Here are 10 films with (001) faces. For each one we give the surface energy and mean nearest-neighbour distance, calculated with r2SCAN in the unnamed code.

```
crystal        crystal structure    film  surface energy (J/m²)  mean nearest-neighbour distance (Å)
ThN(001)               rock salt  10.2 Å                    1.2                               2.4008
Li9BiSb2(001)               Immm   6.9 Å                    0.6                               2.7294
ScAs(001)              rock salt  16.2 Å                    0.7                               2.7071
SrSnO3(001)                 Pnma  11.4 Å                    1.4                               2.1154
RbReO4(001)               I4_1/a   6.5 Å                    0.2                               1.9248
YS(001)                rock salt   8.2 Å                    0.6                               2.6758
Hf2Ta3(001)                 C2/m   5.8 Å                    2.4                               2.7331
CrBr2(001)                rutile   3.7 Å                    0.2                               2.5313
YC2(001)                  I4/mmm   6.1 Å                    1.1                               1.6435
MgF2(001)                 rutile  13.8 Å                    1.2                               1.9405
```

In this table, the mean nearest-neighbour distance and the surface energy show no clear relation. ScAs(001) (2.7071 Å) and Hf2Ta3(001) (2.7331 Å) are nearly level in the mean nearest-neighbour distance. In the surface energy they are clearly apart, at 0.7 J/m² and 2.4 J/m².